Computed lattice parameter a and density for crystals with the bcc structure

This table lists 10 crystals with the bcc structure with their lattice parameter a and density. All values were calculated with BLYP+D3(BJ) in VASP.

| crystal | a (Å) | density (g/cm³) |
|---|---|---|
| Ca | 4.197 | 1.80 |
| La | 4.075 | 6.81 |
| Sb | 3.779 | 7.49 |
| Au | 3.290 | 18.38 |
| Ag | 3.246 | 10.47 |
| Mo | 3.132 | 10.37 |
| Pd | 3.104 | 11.82 |
| Zn | 3.082 | 7.42 |
| V | 2.912 | 6.86 |
| Be | 2.392 | 2.19 |

As far as this table goes, density does not follow lattice parameter a in any clear way. At the top end of the lattice parameter a range stands Ca with 4.197 Å. The bottom end is Be with 2.392 Å.